Each row of the table below is one of 7 crystals of space group I4/mmm that contain germanium. The columns give the bulk modulus, elastic constant C33, Debye temperature and density of states near the Fermi level, which we calculated with r2SCAN in the unnamed plane-wave code.

| crystal | bulk modulus (GPa) | C33 (GPa) | elastic Debye temperature (K) | DOS within 0.2 eV of the Fermi level (states/eV per atom) |
|---|---|---|---|---|
| Sc2Zn4FeGe2 | 92.4 | 138.1 | 376 | 0.34 |
| ThRu2Ge2 | 162.9 | 252.1 | 343 | 0.44 |
| ThPd2Ge2 | 139.3 | 200.3 | 273 | 0.42 |
| ThOs2Ge2 | 177.9 | 277.6 | 311 | 0.49 |
| Sc2Al4FeGe2 | 101.9 | 202.6 | 484 | 0.41 |
| Sc2Ga4FeGe2 | 98.1 | 178.7 | 364 | 0.36 |
| Ru2Ge3 | 170.6 | 276.2 | 370 | 0.38 |

The highest density of states near the Fermi level in the table belonged to ThOs2Ge2, with 0.49 states/eV per atom, and the lowest to Sc2Zn4FeGe2, with 0.34 states/eV per atom. When we sorted the crystals by density of states near the Fermi level, the bulk modulus mostly rose along with it: where the density of states near the Fermi level was higher, the bulk modulus was usually higher too. Not all crystals followed this. Compared with Ru2Ge3, ThPd2Ge2 had a higher density of states near the Fermi level, 0.42 states/eV per atom against 0.38 states/eV per atom, and still a lower bulk modulus, 139.3 GPa against 170.6 GPa.